The table below lists the band gap, density and mean nearest-neighbour distance of 7 crystals that contain selenium, calculated with PBEsol+SOC in the unnamed code.

| crystal | band gap (eV) | density (g/cm³) | mean nearest-neighbour distance (Å) |
|---|---|---|---|
| MgSiSe3 (R-3) | 0.70 | 4.6 | 2.4938 |
| MgTiSe3 (R-3) | 0.16 | 4.7 | 2.5573 |
| MgHfSe3 (R-3) | 1.02 | 6.2 | 2.6381 |
| CuSbSe2 (R-3m) | 0.00 | 6.9 | 2.6799 |
| Cd2SeS (P4/mmm) | 0.00 | 6.6 | 2.7568 |
| CdSe (rock salt) | 0.00 | 7.1 | 2.8131 |
| CdPbSe2 (P4/mmm) | 0.00 | 7.8 | 2.9341 |

The density ranges from 4.6 g/cm³ for MgSiSe3 to 7.8 g/cm³ for CdPbSe2. The data suggest that the mean nearest-neighbour distance is generally larger in crystals whose density is higher. One departure from the trend involves CuSbSe2 and Cd2SeS: CuSbSe2 has the higher density of the two (6.9 g/cm³ versus 6.6 g/cm³) but the smaller mean nearest-neighbour distance (2.6799 Å versus 2.7568 Å). Separating the 3 crystals that contain magnesium from the others gives mean values of the density of 5.2 g/cm³ and 7.1 g/cm³, respectively.